The table below lists the defect formation energy and outward shift of the neighbours of 16 tantalum vacancies, all calculated with PET-OMat-S in UPET.

| crystal | crystal structure | defect | defect formation energy (eV) | mean outward shift of neighbours (Å) |
|---|---|---|---|---|
| TaW2N3 | P-62c | Ta vacancy, cell of 35 atoms | 0.17 | 0.03 |
| TaWMo2C4 | P3m1 | Ta vacancy, cell of 31 atoms | 4.95 | 0.07 |
| Ta2NbN3 | P-6 | Ta vacancy (3-fold site), cell of 35 atoms | 3.53 | 0.05 |
| Ta2C | CdI2 type | Ta vacancy, cell of 26 atoms | 3.27 | 0.07 |
| TaN | P-62m | Ta vacancy (3-fold site), cell of 35 atoms | 3.22 | 0.06 |
| TaNb2N3 | Amm2 | Ta vacancy, cell of 29 atoms | 2.69 | 0.12 |
| HfTa4C5 | Immm | Ta vacancy (site 1 of 2), cell of 29 atoms | 4.14 | 0.03 |
| TaWMo2N4 | P2/m | Ta vacancy, cell of 31 atoms | 1.76 | 0.00 |
| Ta5NbN6 | Cm | Ta vacancy (site 4 of 4), cell of 23 atoms | 3.35 | 0.11 |
| HfTaSi2 | R-3m | Ta vacancy, cell of 27 atoms | 1.55 | −0.27 |
| ZrTa2Si6 | C222 | Ta vacancy, cell of 35 atoms | 4.00 | −0.06 |
| TaCo3 | Cu3Au type | Ta vacancy, cell of 31 atoms | 3.24 | −0.09 |
| TaNb3C3 | R3m | Ta vacancy, +1.5% biaxial strain in the (0001) plane, cell of 27 atoms | 3.68 | 0.02 |
| TaVC2 | R-3m | Ta vacancy, cell of 27 atoms | 3.79 | 0.01 |
| TaSiAs | P4/nmm | Ta vacancy, cell of 23 atoms | 3.73 | −0.04 |
| TaNb3N4 | Pmm2 | Ta vacancy, cell of 31 atoms | 1.50 | 0.09 |

The Ta vacancy in TaWMo2C4 has the highest defect formation energy in the table (4.95 eV), and the Ta vacancy in TaW2N3 has the lowest defect formation energy (0.17 eV). In this set, knowing the defect formation energy doesn't tell you much about the outward shift of the neighbours. Split the table by whether the crystals contain carbon: the 5 that do average 3.97 eV in defect formation energy, the others 2.61 eV. A similar defect formation energy doesn't mean a similar outward shift of the neighbours here. The Ta vacancy in Ta2C and the Ta vacancy in TaCo3 have 3.27 eV and 3.24 eV, but 0.07 Å and −0.09 Å. For the defect energies, the atoms are taken from or given to the pure elements, and the defects carry no charge.